The table holds the density of states near the Fermi level and work function of 12 films that contain cobalt. All values are my own calculations with optB86b-vdW, run in VASP 6.6.1. The geometries come from an earlier relaxation with PBEsol.

| crystal | crystal structure | film | DOS within 0.2 eV of the Fermi level (states/eV per atom) | work function (eV) |
|---|---|---|---|---|
| CoRh(11-20) | R-3m | 7.8 Å | 1.56 | 4.614 |
| FeCo(010) | – | 8 Å, Fe at the surface | 1.02 | 5.109 |
| MnFeCoPt(110) | P4mm | 8.0 Å | 0.90 | 4.991 |
| Al3CoCu(11-20) | P3m1 | 4.0 Å | 0.79 | 4.636 |
| AlCoCu(110) | half-Heusler | 7.7 Å | 1.10 | 4.710 |
| FeCo2Ru(010) | – | 8 Å, Ru at the surface | 1.36 | 5.271 |
| AlCo(001) | P2_13 | 9.1 Å | 1.16 | 4.666 |
| LaCoSi(100) | P4/nmm | 10.0 Å | 0.57 | 3.121 |
| ZrCo2Si2(100) | I4/mmm | 7.4 Å | 1.01 | 4.684 |
| MnCo(110) | CsCl type | 6.0 Å | 1.23 | 4.920 |
| CoNi2PtSi4(001) | P2_1/m | 7.7 Å | 0.47 | 5.240 |
| LaCo2As2(101) | I4/mmm | 11.2 Å | 0.63 | 4.584 |

The density of states near the Fermi level ranges from 0.47 states/eV per atom for CoNi2PtSi4(001) to 1.56 states/eV per atom for CoRh(11-20). In this set the density of states near the Fermi level does not follow the work function in any clear way. Mean density of states near the Fermi level: 0.68 states/eV per atom over the 3 crystals that contain silicon, 1.08 states/eV per atom over the rest. The work function hardly differs between AlCo(001) (4.666 eV) and LaCo2As2(101) (4.584 eV), while the density of states near the Fermi level does, 1.16 states/eV per atom against 0.63 states/eV per atom.